We compute the maximum atomic spin moment, change in volume per atom and distance to the site's neighbours of 8 point defects in crystals that contain niobium with r2SCAN, using VASP, and collect the results in the table below.

| crystal | crystal structure | defect | max. spin moment of an atom (μB) | change in volume (%) | mean distance to neighbours (Å) |
|---|---|---|---|---|---|
| NbAsO5 | P4/nmm | Mo-doped, cell of 28 atoms | 0.5 | 1.9 | 1.7905 |
| KNbO3 | R3m | Ru-doped, cell of 35 atoms | 1.9 | -1.6 | 1.8984 |
| TaNb3Al4O16 | Immm | Ge-doped, cell of 24 atoms | 0.4 | 0.6 | 1.9100 |
| Ba2NbFeO6 | Fm-3m | Ta-doped, cell of 40 atoms | 4.1 | 0.0 | 2.0015 |
| NbAlO4 | C2/m | 16.7% Sn | 0.7 | 0.9 | 2.0516 |
| K3TaNb2O9 | Cm | 5.56% N | 0.5 | 0.8 | 2.0573 |
| Y2TaNbO8 | C2 | Hf-doped, cell of 24 atoms | 0.7 | -3.2 | 2.2178 |
| LiNbO2 | P6_3/mmc | Cl-doped, cell of 32 atoms | 0.2 | 3.9 | 2.3470 |

With 3.9 %, Cl-doped LiNbO2 reaches the largest change in volume per atom of the set. Hf-doped Y2TaNbO8 marks the other end with -3.2 %. A larger change in volume per atom mostly goes with a smaller maximum atomic spin moment in this set. Compared with Hf-doped Y2TaNbO8, Ta-doped Ba2NbFeO6 has a larger change in volume per atom (0.0 % against -3.2 %), yet a larger maximum atomic spin moment (4.1 μB against 0.7 μB), contrary to the trend.